**Crystals that contain chlorine: mean nearest-neighbour distances**

Calculated with PET-OMAD-S in UPET, the mean nearest-neighbour distances of 7 crystals that contain chlorine are set out below. The column of mean atomic mass follows directly from each formula rather than from the calculations.

| crystal | structure | mean atomic mass (u) | mean nearest-neighbour distance (Å) |
|---|---|---|---|
| Li3AgCl4 | Pm-3m | 33.81 | 2.622 |
| Ca6As3Br2Cl | P31m | 55.04 | 2.845 |
| RbKCl2 | P4/mmm | 48.87 | 3.205 |
| Li5BrCl4 | Immm | 25.64 | 2.525 |
| Na5ICl4 | P4/mmm | 38.36 | 2.913 |
| K4NaCl5 | Immm | 35.66 | 3.013 |
| Cs2ICl | P4/mmm | 107.04 | 3.667 |

The mean atomic masses and mean nearest-neighbour distances broadly rise together: crystals with a higher mean atomic mass mostly show a larger mean nearest-neighbour distance. Ca6As3Br2Cl is an exception: its mean atomic mass is higher than that of K4NaCl5 (55.04 u against 35.66 u), yet its mean nearest-neighbour distance is smaller (2.845 Å against 3.013 Å). The largest mean nearest-neighbour distance in the table belongs to Cs2ICl, at 3.667 Å, and the smallest to Li5BrCl4, at 2.525 Å.